### Table of Debye temperature, formation energy and lattice parameter a for crystals with the rock-salt structure

The table lists the Debye temperature, formation energy and lattice parameter a of 16 crystals with the rock-salt structure, calculated with PET-OMat-S in UPET 0.3.1.

```json
[
  {"crystal": "BaSe", "elastic Debye temperature (K)": 205, "formation energy (eV/atom)": -2.05, "a (Å)": 6.6875},
  {"crystal": "ScN", "elastic Debye temperature (K)": 869, "formation energy (eV/atom)": -1.97, "a (Å)": 4.5181},
  {"crystal": "HfN", "elastic Debye temperature (K)": 459, "formation energy (eV/atom)": -1.81, "a (Å)": 4.5339},
  {"crystal": "TbN", "elastic Debye temperature (K)": 473, "formation energy (eV/atom)": -1.73, "a (Å)": 4.9433},
  {"crystal": "HfC", "elastic Debye temperature (K)": 517, "formation energy (eV/atom)": -1.01, "a (Å)": 4.6444},
  {"crystal": "TaC", "elastic Debye temperature (K)": 523, "formation energy (eV/atom)": -0.64, "a (Å)": 4.4777},
  {"crystal": "NbP", "elastic Debye temperature (K)": 466, "formation energy (eV/atom)": -0.58, "a (Å)": 5.0914},
  {"crystal": "LiH", "elastic Debye temperature (K)": 1135, "formation energy (eV/atom)": -0.44, "a (Å)": 3.9965},
  {"crystal": "AlP", "elastic Debye temperature (K)": 557, "formation energy (eV/atom)": -0.34, "a (Å)": 5.0625},
  {"crystal": "CdTe", "elastic Debye temperature (K)": 186, "formation energy (eV/atom)": -0.29, "a (Å)": 6.1353},
  {"crystal": "ZnTe", "elastic Debye temperature (K)": 233, "formation energy (eV/atom)": -0.18, "a (Å)": 5.7839},
  {"crystal": "GaAs", "elastic Debye temperature (K)": 218, "formation energy (eV/atom)": 0.00, "a (Å)": 5.3878},
  {"crystal": "HgTe", "elastic Debye temperature (K)": 154, "formation energy (eV/atom)": 0.00, "a (Å)": 6.1494},
  {"crystal": "HgS", "elastic Debye temperature (K)": 187, "formation energy (eV/atom)": 0.04, "a (Å)": 5.5795},
  {"crystal": "SiSb", "elastic Debye temperature (K)": 256, "formation energy (eV/atom)": 0.30, "a (Å)": 5.6373},
  {"crystal": "SiC", "elastic Debye temperature (K)": 1260, "formation energy (eV/atom)": 0.49, "a (Å)": 4.0599}
]
```

Crystals with a larger lattice parameter a generally have a lower Debye temperature, though not without exception. AlP does not follow this pattern: its lattice parameter a is larger than that of HfN (5.0625 Å against 4.5339 Å), yet its Debye temperature is higher (557 K against 459 K).

BaSe and CdTe also run against the trend: BaSe has the larger lattice parameter a (6.6875 Å against 6.1353 Å), yet its Debye temperature of 205 K is higher than that of CdTe (186 K). The highest Debye temperature here belongs to SiC (1260 K), and the lowest to HgTe (154 K). For ZnTe 233 K, CdTe 186 K, HgTe 154 K, which differ only in one element taken from successive rows of the same group, the Debye temperature drops each time.